## Table of lattice parameter a, longitudinal speed of sound, lattice parameter b and shear modulus for crystals of space group P2/m

Below are the lattice parameter a, longitudinal speed of sound, lattice parameter b and shear modulus of 7 crystals of space group P2/m, all calculated with PBE using CP2K.

| crystal | a (Å) | longitudinal speed of sound (km/s) | b (Å) | shear modulus (GPa) |
|---|---|---|---|---|
| LaLuF6 | 4.524 | 4.439 | 4.0984 | 29.40 |
| LuYF6 | 4.338 | 5.063 | 3.9569 | 39.07 |
| LuScF6 | 4.202 | 5.162 | 3.8470 | 33.98 |
| AlInCu2 | 4.519 | 3.899 | 3.1850 | 18.76 |
| BiVO4 | 5.032 | 5.631 | 3.1509 | 49.64 |
| RuOsAs4 | 5.496 | 5.683 | 3.0406 | 111.53 |
| Al2CuAg | 4.645 | 4.723 | 2.9025 | 28.89 |

At the top of the shear modulus range is RuOsAs4 with 111.53 GPa, and at the bottom is AlInCu2 with 18.76 GPa. Where the longitudinal speed of sound is higher, the shear modulus is mostly higher too. An exception to this is LuScF6. Its longitudinal speed of sound (5.162 km/s) is higher than that of LuYF6 (5.063 km/s), yet its shear modulus (33.98 GPa) is lower than the 39.07 GPa of LuYF6.